For each of 7 point defects in crystals that contain sulfur, the file records the density of states near the Fermi level and distance to the site's neighbours as calculated with PBE using CP2K.

```
crystal,crystal structure,defect,DOS within 0.4 eV of the Fermi level (states/eV per atom),mean distance to neighbours (Å)
FeS,–,"5.56% Au, sheet",0.6,2.4515
Hf2Te3S3,–,"16.7% Se, sheet",0.2,2.7861
TaS2,–,"25% In, sheet",0.4,2.6019
NbSeS,–,"8.33% Bi, sheet",0.6,2.8457
NbWS4,–,"12.5% P, sheet",0.5,2.4419
MoSnS4,–,"25% Ta, sheet",0.4,2.4813
ScS,Immm,"25% Zr, −0.75% biaxial strain in the (110) plane",0.5,2.5971
```

Within this table, distance to the site's neighbours and density of states near the Fermi level show no clear relationship. The largest distance to the site's neighbours in the table belongs to NbSeS with 8.33% Bi (2.8457 Å), and the smallest to NbWS4 with 12.5% P (2.4419 Å).